Calculated net spin moments per atom of crystals of space group P4/mmm that contain palladium

The calculations used LDA as implemented in Quantum ESPRESSO. They were carried out for 9 crystals of space group P4/mmm that contain palladium. The table gives the resulting net spin moments per atom. The mean atomic mass depends only on the formula. It is not an output of the calculations.

| crystal | net moment per atom (μB) | mean atomic mass (u) |
|---|---|---|
| Fe4Co3Pd | 2.07 | 63.32 |
| Fe5Co3Pd2 | 1.91 | 66.89 |
| MnPd | 2.16 | 80.68 |
| FePd | 1.59 | 81.13 |
| NiPd | 0.53 | 82.56 |
| CoPd | 1.10 | 82.68 |
| FePd6Si | 0.00 | 90.31 |
| CoPd6Si | 0.00 | 90.69 |
| Fe2Pd9Pt | 0.76 | 105.38 |

In most pairs of crystals, the one with the larger net spin moment per atom has the lower mean atomic mass. Compare Fe2Pd9Pt with FePd6Si. Fe2Pd9Pt has the larger net spin moment per atom of the two, 0.76 μB against 0.00 μB. Its mean atomic mass is still higher, 105.38 u against 90.31 u. This pair is an exception.